## Results for point defects in crystals that contain silicon: calculated maximum shift of a host atom and outward shift of the neighbours

The 12 point defects in crystals that contain silicon considered here were each calculated with PBE, using CP2K, and their maximum shift of a host atom and outward shift of the neighbours are collected in the table.

| crystal | crystal structure | defect | max. shift of a host atom (Å) | mean outward shift of neighbours (Å) |
|---|---|---|---|---|
| Si4GeC | Imm2 | Si vacancy (site 1 of 4), cell of 29 atoms | 0.533 | -0.41 |
| HfSiO4 | F-43m | Si-on-Hf antisite, cell of 24 atoms | 0.248 | -0.25 |
| Si2Ge | C2/m | Si vacancy (site 2 of 4), cell of 35 atoms | 0.287 | -0.22 |
| Si3Ge13 | Cm | Si vacancy (site 1 of 2), cell of 31 atoms | 0.299 | -0.19 |
| SiGe5N8 | Pm | N vacancy (site 1 of 8), cell of 27 atoms | 0.271 | -0.09 |
| Si3Ge4C | P3m1 | Si vacancy (site 1 of 3), cell of 31 atoms | 0.368 | -0.09 |
| NiSi2 | fluorite | Ni vacancy, cell of 23 atoms | 0.171 | -0.08 |
| Si13Ge3 | Cm | Si vacancy (site 2 of 13), cell of 31 atoms | 0.442 | -0.08 |
| Ti3NbSi4 | Pmmm | Si vacancy (site 2 of 2), −1.2% biaxial strain in the (001) plane, cell of 31 atoms | 0.097 | -0.03 |
| SiGe2Sn | R3m | Ge-on-Si antisite (site 2 of 2), cell of 32 atoms | 0.044 | 0.04 |
| PdRuSi4 | R-3m | Pd-on-Ru antisite, cell of 24 atoms | 0.052 | 0.05 |
| Ge2SiN4 | Imma | Ge-on-Si antisite, cell of 28 atoms | 0.090 | 0.07 |

The outward shift of the neighbours ranges from -0.41 Å for the Si vacancy in Si4GeC to 0.07 Å for the Ge-on-Si antisite in Ge2SiN4. On the whole, a larger maximum shift of a host atom is accompanied by a smaller outward shift of the neighbours. The Si vacancy in Si13Ge3 and the Si-on-Hf antisite in HfSiO4 go against this tendency. The Si vacancy in Si13Ge3 has the larger maximum shift of a host atom of the two (0.442 Å against 0.248 Å). Yet its outward shift of the neighbours is larger: -0.08 Å against -0.25 Å.